Substitution energy, change in volume per atom and maximum gap near the Fermi level: calculated values for tin-doped crystals that contain oxygen

Below are the substitution energy, change in volume per atom and maximum gap near the Fermi level of 13 tin-doped crystals that contain oxygen. Each value was computed with r2SCAN in VASP 6.6.1.

\begin{tabular}{lrrrrr}
\hline
crystal & crystal structure & defect & substitution energy (eV) & change in volume (\%) & max. gap near the Fermi level (eV) \\
\hline
Ga4GeO8 & C2/m & Sn-doped, cell of 26 atoms & 2.591 & 5.1 & 2.4 \\
LiNbO3 & R3c & Sn-doped, cell of 40 atoms & 5.214 & 4.9 & 2.0 \\
Cu2O & Pn-3m & Sn-doped, cell of 24 atoms & 0.811 & 4.4 & 0.6 \\
SiO2 & P3\_221 & Sn-doped, cell of 27 atoms & 5.050 & 4.3 & 4.9 \\
GaBO3 & R-3c & Sn-doped, cell of 40 atoms & 3.033 & 4.2 & 3.2 \\
MgZnO2 & Pm & Sn-doped, cell of 24 atoms & 4.635 & 4.1 & 0.9 \\
La2Ti2O7 & Fd-3m & Sn-doped, cell of 44 atoms & 4.345 & 1.1 & 3.4 \\
In2O3 & R-3c & Sn-doped, cell of 40 atoms & 0.675 & 0.6 & 1.6 \\
Na3SbO4 & P-43n & Sn-doped, cell of 32 atoms & 2.513 & 0.3 & 2.8 \\
CdSb2O6 & P-31m & Sn-doped, cell of 27 atoms & 1.874 & 0.3 & 2.2 \\
HfSiO4 & I4\_1/amd & Sn-doped, cell of 36 atoms & 7.122 & 0.0 & 4.1 \\
Ba2ZrHfO6 & P4/mmm & Sn-doped, cell of 40 atoms & 6.051 & -0.3 & 3.9 \\
LuAl2BiO6 & R3 & Sn-doped, cell of 40 atoms & 0.418 & -0.3 & 1.4 \\
\hline
\end{tabular}

The table shows no clear relation between change in volume per atom and maximum gap near the Fermi level.

Here the defects are neutral. In computing their energies, atoms are taken from or returned to the pure elements.